Here we compare 17 crystals that contain titanium. We calculate their elastic constant C44, density, shear modulus and transverse speed of sound with PET-OMat-S, using UPET.

| crystal | structure | C44 (GPa) | density (g/cm³) | shear modulus (GPa) | transverse speed of sound (km/s) |
|---|---|---|---|---|---|
| TiPdTe4 | P-3m1 | 11.1 | 6.8 | 12 | 1.32 |
| Ti3Ag | Cu3Au type | 28.9 | 6.1 | 25 | 2.05 |
| TiVMnCu | P4mm | 44.0 | 6.9 | 45 | 2.56 |
| Ti2GaMo | P4/mmm | 53.8 | 6.8 | 58 | 2.91 |
| MgTi4CoO8 | F-43m | 68.3 | 4.3 | 60 | 3.74 |
| La2TiVO6 | Fm-3m | 42.1 | 6.3 | 62 | 3.13 |
| TiAl3 | Cu3Au type | 73.0 | 3.4 | 64 | 4.36 |
| ZrTiSi | P-62m | 91.0 | 5.2 | 70 | 3.67 |
| Hf5Ti3C4 | P3m1 | 45.7 | 10.0 | 71 | 2.66 |
| Ti4SiGe | P-6m2 | 75.3 | 5.2 | 74 | 3.77 |
| Ti2CrPt | Heusler | 69.3 | 9.7 | 75 | 2.78 |
| BaTiO3 | cubic perovskite | 117.7 | 5.9 | 104 | 4.20 |
| ZrTi2VN4 | P4/mmm | 113.1 | 6.0 | 140 | 4.83 |
| HfTi2V2N5 | R-3m | 172.3 | 7.6 | 141 | 4.31 |
| Ti4MoCN4 | R3m | 151.4 | 6.0 | 145 | 4.91 |
| TiB | I4_1/amd | 172.5 | 4.6 | 166 | 6.01 |
| HfTi2W3N6 | P3m1 | 207.3 | 12.2 | 186 | 3.90 |

The transverse speed of sound ranges from 1.32 km/s for TiPdTe4 to 6.01 km/s for TiB. Crystals with a higher transverse speed of sound mostly have a higher elastic constant C44 as well. ZrTi2VN4 and HfTi2W3N6 break the tendency. The transverse speed of sound is higher for ZrTi2VN4 (4.83 km/s, against 3.90 km/s), while the elastic constant C44 is lower for ZrTi2VN4 (113.1 GPa, against 207.3 GPa). If we take the 4 crystals that contain nitrogen, their transverse speed of sound averages 4.49 km/s. The rest average 3.32 km/s. Compare TiAl3 and HfTi2V2N5. Their transverse speed of sound nearly matches (4.36 km/s, 4.31 km/s), while the elastic constant C44 clearly differs (73.0 GPa, 172.3 GPa). Whether all of these crystals can be made remains open, since calculations of this kind do not settle it. Some exist only on paper.